Below, 10 films with (110) faces are listed together with their electron affinity, ionisation energy and minimum direct gap. All values were obtained from calculations with rSCAN in GPAW. The crystal structures had previously been relaxed with PBE.

```
crystal          crystal structure                     film  electron affinity (eV)  ionisation energy (eV)  minimum direct gap (eV)
LiZnN(110)                       –  10 Å, Li at the surface                   3.158                     3.9                    0.786
Li2Zn3InN3(110)                  –  10 Å, In at the surface                   3.305                     4.4                    1.078
GaSb(110)                        –  13 Å, Sb at the surface                   4.149                     4.8                    0.815
Ga3Sb2As(110)                    –  13 Å, As at the surface                   4.250                     4.9                    0.650
AlSb(110)              zinc blende                   17.6 Å                   4.185                     5.1                    1.551
GaAs(110)              zinc blende                   10.2 Å                   4.140                     5.3                    1.242
GaCuSe2(110)                 I-42d                   10.1 Å                   4.259                     5.4                    1.151
SiC(110)               zinc blende          4.6 Å, H-capped                   2.394                     5.5                    3.280
ZnTe(110)              zinc blende                   13.1 Å                   3.518                     5.5                    2.000
BP(110)                zinc blende                   11.3 Å                   5.326                     5.8                    1.381
```

The largest minimum direct gap in the table is found for SiC(110) (3.280 eV), the smallest for Ga3Sb2As(110) (0.650 eV). Crystals with a higher ionisation energy tend to have a larger minimum direct gap as well.

An exception is formed by Ga3Sb2As(110) and Li2Zn3InN3(110): Ga3Sb2As(110) has the higher ionisation energy (4.9 eV against 4.4 eV), yet its minimum direct gap is smaller (0.650 eV against 1.078 eV). A further exception is formed by GaCuSe2(110) and AlSb(110): GaCuSe2(110) has the higher ionisation energy of the two (5.4 eV against 5.1 eV), yet its minimum direct gap is smaller than that of AlSb(110) (1.151 eV against 1.551 eV).